This table collects calculated substitution energy, change in volume per atom and distance to the site's neighbours for 7 point defects in crystals that contain cadmium. The calculations used MACE-MPA-0+D3(BJ) and were carried out in MACE 0.3.16.

```
crystal	crystal structure	defect	substitution energy (eV)	change in volume (%)	mean distance to neighbours (Å)
Cd3SeS2	Imm2	Br-doped, cell of 30 atoms	0.063	1.51	2.865
ZnIn4CdO8	F-43m	H-doped, cell of 28 atoms	3.950	0.27	2.273
ZnCdSeS	Pmm2	P-doped, cell of 32 atoms	1.559	0.08	2.378
ZnCdO2	P3m1	Al-doped, cell of 32 atoms	-3.349	-0.35	1.827
CdSe	wurtzite	Si-doped, cell of 36 atoms	3.138	-0.50	2.534
CdHgI2Br2	P-4m2	S-doped, cell of 24 atoms	1.602	-0.61	2.440
Cd5SeS4	Cm	Mn-doped, cell of 30 atoms	0.061	-1.08	2.457
```

Across the table, Br-doped Cd3SeS2 is at the top end of the change in volume per atom range with 1.51 %, and Mn-doped Cd5SeS4 is at the bottom end with -1.08 %. Knowing the change in volume per atom of a crystal here says little about its substitution energy. The defects are neutral, and their energies are for atoms exchanged with the pure elements.